## How crystals that contain palladium differ in densities of states near the Fermi level

Calculations with LDA in Quantum ESPRESSO give the densities of states near the Fermi level of 9 crystals that contain palladium, collected in the table below. These values rest on structures that had already been relaxed with a different method, PBE. Of all the numbers in the table, only the mean atomic mass is fixed by the formula instead of calculated.

```
crystal	mean atomic mass (u)	DOS within 0.2 eV of the Fermi level (states/eV per atom)
PdIr3Ge4 (Pm)	121.7	0.325
Pd3Pt3Si2 (Pmmm)	120.1	0.326
In4Pd (Ccce)	113.1	0.514
PdPt2IrSi4 (Pm)	100.1	0.247
Pd6SiGe2 (P-62m)	90.2	0.261
PdIrSi2 (Pmc2_1)	88.7	0.220
Pd4Si3Ge (R3)	72.8	0.301
Ni3Pd3Si2Ge (P-6)	69.3	0.262
Ni3PdSi4 (R3)	49.4	0.358
```

Looking at density of states near the Fermi level alone, In4Pd leads with 0.514 states/eV per atom, and PdIrSi2 trails with 0.220 states/eV per atom. Set side by side, the mean atomic masses and densities of states near the Fermi level in the table do not follow each other in any obvious way.